**Minimum optical phonon frequency, elastic constant C12 and volume per atom of crystals of space group R3m**

Calculations with SevenNet-0 in SevenNet gave the minimum optical phonon frequency, elastic constant C12 and volume per atom of 12 crystals of space group R3m shown in the table.

```
crystal      min. optical phonon at Γ (cm⁻¹)  C12 (GPa)  volume per atom (Å³)
LiGaSe2                                49.64         30                24.172
Al7Sb2As2P3                            27.58         49                23.853
Mg4CdS5                                41.66         39                23.725
In2Pd                                  70.03         77                21.134
Al2TeC                                 84.54         33                19.282
Sc2Al2SnC2                             41.87         94                17.410
Sc2Al2GeC2                             58.35        111                16.292
Sc2Al2SiC2                             75.56        112                16.061
ZrHf2N2                                73.13        152                14.213
Si4GeSnC4                              70.41         98                13.389
Ti4CrFe2Co                             89.29        179                13.217
HfTi2Nb2N5                             80.91        198                10.624
```

The data show a general tendency for volume per atom to fall as minimum optical phonon frequency rises. One exception: minimum optical phonon frequency is 84.54 cm⁻¹ for Al2TeC and 70.41 cm⁻¹ for Si4GeSnC4, while volume per atom is 19.282 Å³ for Al2TeC and 13.389 Å³ for Si4GeSnC4, so the volume per atom of Al2TeC is larger despite its higher minimum optical phonon frequency. A further exception is LiGaSe2, which has the higher minimum optical phonon frequency (49.64 cm⁻¹ against 41.66 cm⁻¹ for Mg4CdS5), yet its volume per atom is larger than that of Mg4CdS5 (24.172 Å³ against 23.725 Å³). Series with one element changing down a group: Sc2Al2SiC2 75.56 cm⁻¹, Sc2Al2GeC2 58.35 cm⁻¹, Sc2Al2SnC2 41.87 cm⁻¹. Minimum optical phonon frequency falls monotonically. Minimum optical phonon frequency is almost equal for Mg4CdS5 (41.66 cm⁻¹) and Sc2Al2SnC2 (41.87 cm⁻¹), whereas volume per atom is 23.725 Å³ and 17.410 Å³ respectively. Minimum optical phonon frequency: maximum 89.29 cm⁻¹ for Ti4CrFe2Co, minimum 27.58 cm⁻¹ for Al7Sb2As2P3.